The following data cover 9 films with (11-20) faces. For each, the table gives the surface energy and mean nearest-neighbour distance, calculated with MACE-MPA-0 in MACE 0.3.16.

\begin{tabular}{lrrrr}
\hline
crystal & crystal structure & film & surface energy (J/m²) & mean nearest-neighbour distance (Å) \\
\hline
EuGe2(11-20) & P6/mmm & 8.8 Å & 0.49 & 2.767 \\
CaZrCu2Sn2(11-20) & R3m & 9.0 Å & 1.06 & 2.698 \\
CuAuSn2(11-20) & P-6m2 & 6.5 Å & 0.61 & 2.671 \\
InNiCu(11-20) & P3m1 & 6.3 Å & 1.03 & 2.586 \\
Al2Ni3Cu3(11-20) & R-3m & 6.1 Å & 1.66 & 2.439 \\
CoCuSbAs(11-20) & P3m1 & 3.8 Å & 0.58 & 2.360 \\
Al2PN(11-20) & R3m & 3.5 Å & 0.64 & 1.933 \\
AlGaO3(11-20) & R3c & 9.9 Å & 1.57 & 1.863 \\
B2PN(11-20) & R3m & 10.2 Å & 0.60 & 1.647 \\
\hline
\end{tabular}

Among these crystals the mean nearest-neighbour distance is largest for EuGe2(11-20) and smallest for B2PN(11-20), with values of 2.767 Å and 1.647 Å. The surface energy does not follow the mean nearest-neighbour distance in any clear way across the crystals listed.